Calculated values of maximum shift of a host atom and defect formation energy across point defects in crystals that contain bromine

For 8 point defects in crystals that contain bromine, the table reports the maximum shift of a host atom and defect formation energy. All entries come from r2SCAN+D3(BJ) calculations that we run in VASP.

```json
[
  {"crystal": "ZrBrN", "crystal structure": "Pmmn", "defect": "Br vacancy, cell of 23 atoms", "max. shift of a host atom (Å)": 0.1, "defect formation energy (eV)": 4.23},
  {"crystal": "H6C6Br3N", "crystal structure": "P2_1/m", "defect": "H vacancy (site 3 of 5), cell of 31 atoms", "max. shift of a host atom (Å)": 0.1, "defect formation energy (eV)": 2.70},
  {"crystal": "NaBiAsBr", "crystal structure": "R3m", "defect": "Bi vacancy, cell of 27 atoms", "max. shift of a host atom (Å)": 0.1, "defect formation energy (eV)": 3.04},
  {"crystal": "PtPBr", "crystal structure": "P3m1", "defect": "P vacancy, cell of 26 atoms", "max. shift of a host atom (Å)": 0.3, "defect formation energy (eV)": 2.36},
  {"crystal": "IrRuBr6", "crystal structure": "P-31m", "defect": "Br interstitial, cell of 25 atoms", "max. shift of a host atom (Å)": 2.0, "defect formation energy (eV)": 1.69},
  {"crystal": "BiBrO", "crystal structure": "P4/nmm", "defect": "Br vacancy, cell of 23 atoms", "max. shift of a host atom (Å)": 0.1, "defect formation energy (eV)": 3.51},
  {"crystal": "BiSBr", "crystal structure": "Pnma", "defect": "S vacancy, cell of 23 atoms", "max. shift of a host atom (Å)": 0.5, "defect formation energy (eV)": 1.80},
  {"crystal": "BeBr2", "crystal structure": "Ibam", "defect": "Xe interstitial, cell of 31 atoms", "max. shift of a host atom (Å)": 1.7, "defect formation energy (eV)": 2.22}
]
```

The maximum shift of a host atom and the defect formation energy run in opposite directions: where the maximum shift of a host atom is larger, the defect formation energy is usually lower. One exception is the Xe interstitial in BeBr2: its maximum shift of a host atom is larger than that of the S vacancy in BiSBr (1.7 Å against 0.5 Å), yet its defect formation energy is higher (2.22 eV against 1.80 eV). Defect energies refer to neutral defects, with atoms exchanged with the pure elements.